Table of bulk modulus, transverse speed of sound, shear modulus and longitudinal speed of sound for crystals of four elements

For this report I calculated the bulk modulus, transverse speed of sound, shear modulus and longitudinal speed of sound of 14 crystals of four elements with PET-OMat-S, using UPET, and the results are collected in the table.

```
crystal      structure  bulk modulus (GPa)  transverse speed of sound (km/s)  shear modulus (GPa)  longitudinal speed of sound (km/s)
MgHg3Ge2Se8         C2               27.01                               1.6                15.21                               2.819
Mg3Hg2Se3S2        R3m               46.39                               1.8                15.96                               3.761
Mg7ZnTe2Se6       Amm2               42.15                               2.1                15.98                               4.231
Ga6Sb3As2P          Pm               51.61                               2.5                32.56                               4.331
MgZn2Se2S        P-3m1               63.67                               2.6                34.34                               4.667
LaZnCo2Ni2        Ama2              116.75                               2.4                46.13                               4.680
Zr4Co4Bi3Sb      P-43m              116.82                               2.8                72.27                               4.758
Al4Ga2Sb3P3         Pm               58.20                               2.9                33.44                               5.153
FeCoNiCu        Pmn2_1              147.16                               2.8                67.78                               5.217
Zr4Co4Sb3As      P-43m              133.63                               3.2                80.85                               5.547
CoNiPtSi6         I4mm              146.72                               2.6                41.89                               5.663
CoNi2IrSi8        P4mm              154.22                               2.8                45.52                               5.993
BaSrMn2O6        Fm-3m              110.69                               3.7                79.90                               6.119
Ta3Nb3C5N           C2              262.40                               3.7               135.87                               6.610
```

The bulk modulus ranges from 27.01 GPa for MgHg3Ge2Se8 to 262.40 GPa for Ta3Nb3C5N. As far as I can see, the bulk modulus tends to be higher where the longitudinal speed of sound is higher, with some exceptions. An example that breaks the pattern is BaSrMn2O6 compared with FeCoNiCu. Its longitudinal speed of sound (6.119 km/s) is higher than that of FeCoNiCu (5.217 km/s), and still its bulk modulus (110.69 GPa) is lower than the 147.16 GPa of FeCoNiCu. Al4Ga2Sb3P3 is another exception: its longitudinal speed of sound is higher than that of LaZnCo2Ni2 (5.153 km/s against 4.680 km/s), but its bulk modulus is lower (58.20 GPa against 116.75 GPa). If I only take the 4 crystals that contain selenium, the mean bulk modulus is 44.80 GPa. The other crystals give a mean of 129.82 GPa.